**Densities: crystals of space group P31m**

We calculated the densities of 12 crystals of space group P31m with PET-OMat-S, using UPET 0.3.1. The table collects the results. Mean atomic mass comes straight from the formula, not from the calculations.

```json
[
  {"crystal": "Ga3B2SbAs3N3", "mean atomic mass (u)": 52, "density (g/cm³)": 5.60},
  {"crystal": "GaIn5N6", "mean atomic mass (u)": 61, "density (g/cm³)": 6.59},
  {"crystal": "MgZn2Cd3O6", "mean atomic mass (u)": 49, "density (g/cm³)": 5.58},
  {"crystal": "Ta3Nb2VN6", "mean atomic mass (u)": 72, "density (g/cm³)": 10.54},
  {"crystal": "Zn3Pb3TeSe3S2", "mean atomic mass (u)": 104, "density (g/cm³)": 5.69},
  {"crystal": "PtBi2", "mean atomic mass (u)": 204, "density (g/cm³)": 12.41},
  {"crystal": "Zn6SeS5", "mean atomic mass (u)": 53, "density (g/cm³)": 4.21},
  {"crystal": "B6As2PN3", "mean atomic mass (u)": 24, "density (g/cm³)": 4.19},
  {"crystal": "Al5GaP6", "mean atomic mass (u)": 33, "density (g/cm³)": 2.59},
  {"crystal": "MgZn5S6", "mean atomic mass (u)": 45, "density (g/cm³)": 3.64},
  {"crystal": "AlGa2In3P6", "mean atomic mass (u)": 58, "density (g/cm³)": 4.09},
  {"crystal": "AlGa2In3Sb6", "mean atomic mass (u)": 103, "density (g/cm³)": 5.15}
]
```

The density ranges from 2.59 g/cm³ for Al5GaP6 up to 12.41 g/cm³ for PtBi2. Crystals with a higher density mostly have a higher mean atomic mass too. MgZn2Cd3O6 and AlGa2In3P6 go against this. MgZn2Cd3O6 has the higher density, 5.58 g/cm³ to 4.09 g/cm³, while its mean atomic mass of 49 u is lower than the 58 u of AlGa2In3P6. Heavier atoms would raise the density of AlGa2In3P6, but they are spread out more, 23.6 Å³ per atom against 14.6 Å³ for MgZn2Cd3O6. Since density is mean atomic mass over volume per atom, AlGa2In3P6 ends up the less dense crystal. Mean density: 3.62 g/cm³ for the 3 crystals that contain phosphorus, 6.60 g/cm³ for all others.